Mean nearest-neighbour distance, minimum optical phonon frequency and maximum zone-centre phonon frequency without LO shift of crystals that contain phosphorus

We calculated the mean nearest-neighbour distance, minimum optical phonon frequency and maximum zone-centre phonon frequency without LO shift of 7 crystals that contain phosphorus with optB86b-vdW, using VASP. The results are listed below.

```
crystal              mean nearest-neighbour distance (Å)  min. optical phonon at Γ (cm⁻¹)  max. phonon at Γ, no LO shift (cm⁻¹)
Al4PN3 (P-43m)                                      2.00                           240.43                                 583.5
Co2P (antifluorite)                                 2.22                           304.35                                 409.3
GaIn2Sb2P (I-4m2)                                   2.64                            39.51                                 278.1
Ir2P (antifluorite)                                 2.42                           179.97                                 321.5
Al2PN (P3m1)                                        2.03                           146.13                                 638.4
NbP (I4_1md)                                        2.54                           179.58                                 388.4
Ru2P (antifluorite)                                 2.39                           200.87                                 361.1
```

Of all entries, GaIn2Sb2P has the largest mean nearest-neighbour distance (2.64 Å) and Al4PN3 the smallest mean nearest-neighbour distance (2.00 Å). Crystals with a larger mean nearest-neighbour distance mostly have a lower maximum zone-centre phonon frequency without LO shift. The tendency does not hold for Al2PN and Al4PN3. Although Al2PN has a larger mean nearest-neighbour distance (2.03 Å against 2.00 Å), its maximum zone-centre phonon frequency without LO shift of 638.4 cm⁻¹ is higher than the 583.5 cm⁻¹ of Al4PN3.